## Outward shift of the neighbours and maximum shift of a host atom for a set of point defects in crystals that contain tin

For 13 point defects in crystals that contain tin we calculated the outward shift of the neighbours and maximum shift of a host atom with PBEsol, running the unnamed code, and the results are summarised below.

```
crystal        crystal structure                                               defect  mean outward shift of neighbours (Å)  max. shift of a host atom (Å)
Sn3Te2S                    P-3m1  Sn vacancy (next to 3 S and 3 Te), cell of 23 atoms                                   0.1                           0.30
GeSn4Te5                    R-3m    Sn-on-Te antisite (site 1 of 3), cell of 30 atoms                                  -0.1                           0.14
CdCu2SnO4                   P312            O vacancy (4-fold site), cell of 23 atoms                                  -0.3                           0.50
Sn3Pb3SeS5                    Cm            S vacancy (site 1 of 5), cell of 35 atoms                                  -0.1                           0.19
SnPb5Se2S4                    Cm           Pb vacancy (site 2 of 5), cell of 35 atoms                                   0.1                           0.22
CuAu5Sn6                   P-3m1           Au vacancy (site 3 of 3), cell of 35 atoms                                  -0.1                           0.13
Si5Sn2                       R3m    Si-on-Sn antisite (site 2 of 4), cell of 42 atoms                                  -0.2                           0.22
SnPb3Se4                  Pmn2_1    Pb-on-Se antisite (site 3 of 3), cell of 32 atoms                                   0.1                           0.14
Mg2SnPbSe4                  Pmm2    Sn-on-Mg antisite (site 1 of 2), cell of 32 atoms                                   0.1                           0.17
ZnCdSn2As4                   I-4                         Zn vacancy, cell of 39 atoms                                  -0.3                           0.32
CdSnAs2                    P-4m2                  As-on-Sn antisite, cell of 32 atoms                                  -0.1                           0.13
SiSn5                      P-3m1    Si-on-Sn antisite (site 2 of 5), cell of 36 atoms                                  -0.2                           0.20
Sn3Pb3Te2SeS3                 Cm     S-on-Pb antisite (site 2 of 2), cell of 36 atoms                                   0.1                           0.42
```

The maximum shift of a host atom and the outward shift of the neighbours do not appear to be related here in any clear way. Of the crystals listed, 3 contain cadmium. Their mean maximum shift of a host atom is 0.32 Å, compared with 0.21 Å for the rest.